### Computed mean nearest-neighbour distance and density for crystals of space group Pmm2

For this sheet I ran PET-OMat-S calculations in UPET on 14 crystals of space group Pmm2. The table gives the resulting mean nearest-neighbour distance and density. The column of mean atomic mass needs no calculation, since the formula determines it.

```
crystal     mean atomic mass (u)  mean nearest-neighbour distance (Å)  density (g/cm³)
AgIrW2                       167                               2.7861            17.66
ScZrHf2                      123                               3.1507             8.94
Ge5Pb3                       123                               2.6288             6.65
Ta3Mn3Sb2                    119                               2.6102            11.72
FeCoNi3Pt3                   110                               2.5989            14.07
In4BiSbP2                    106                               2.6975             5.52
Cu5AgPtIr                    102                               2.5534            12.59
TaNb3As2N2                    80                               2.4071             9.18
Cu2ZnSnSe4                    78                               2.4471             5.44
AlIn3SbN3                     67                               2.1567             6.01
Ga4As3P                       67                               2.4414             4.82
MnFeCo3Ni3                    58                               2.4793             8.67
Fe2CoNi                       57                               2.4542             8.33
YSc2AlN4                      33                               2.2153             4.62
```

In most cases, the crystal with the higher mean atomic mass also has the larger mean nearest-neighbour distance. One counterexample is TaNb3As2N2 compared with MnFeCo3Ni3. Its mean atomic mass is higher (80 u versus 58 u), while its mean nearest-neighbour distance is smaller (2.4071 Å versus 2.4793 Å). Among these crystals, the mean nearest-neighbour distance of ScZrHf2 is largest, at 3.1507 Å, while that of AlIn3SbN3 is smallest, at 2.1567 Å.